Computed mean nearest-neighbour distance, shear modulus and bulk modulus for crystals of space group Cc

We ran MACE-MPA-0 calculations in MACE for 14 crystals of space group Cc. The table shows the resulting mean nearest-neighbour distance, shear modulus and bulk modulus.

```
crystal,mean nearest-neighbour distance (Å),shear modulus (GPa),bulk modulus (GPa)
FeCoB2,1.9546,150.12,259.94
ScAl2N3,1.9206,78.96,155.64
Ni3PdGe4,2.3992,46.40,120.93
Lu4NbAlO10,1.9357,43.60,88.91
YAlO3,1.8391,40.32,70.26
BaGa2O4,1.9834,32.91,71.88
YMg2NbO6,1.9870,32.85,97.83
Ge2PNO,1.9272,31.24,50.41
Zn4GeS6,2.3021,27.55,46.53
BiPO5,1.6145,25.28,36.00
GeCO4,1.5109,23.45,43.82
AlGaSe3,2.3941,20.62,32.05
Li3TaTe2Se2,2.5441,6.51,13.34
Ag2PbTe3,2.7990,4.22,34.77
```

Where the shear modulus is higher, the bulk modulus is usually higher too. Not all crystals follow this. YAlO3 has a higher shear modulus than YMg2NbO6, 40.32 GPa against 32.85 GPa. Its bulk modulus, 70.26 GPa, is still lower than the 97.83 GPa of YMg2NbO6. The highest shear modulus is found for FeCoB2 (150.12 GPa), the lowest shear modulus for Ag2PbTe3 (4.22 GPa).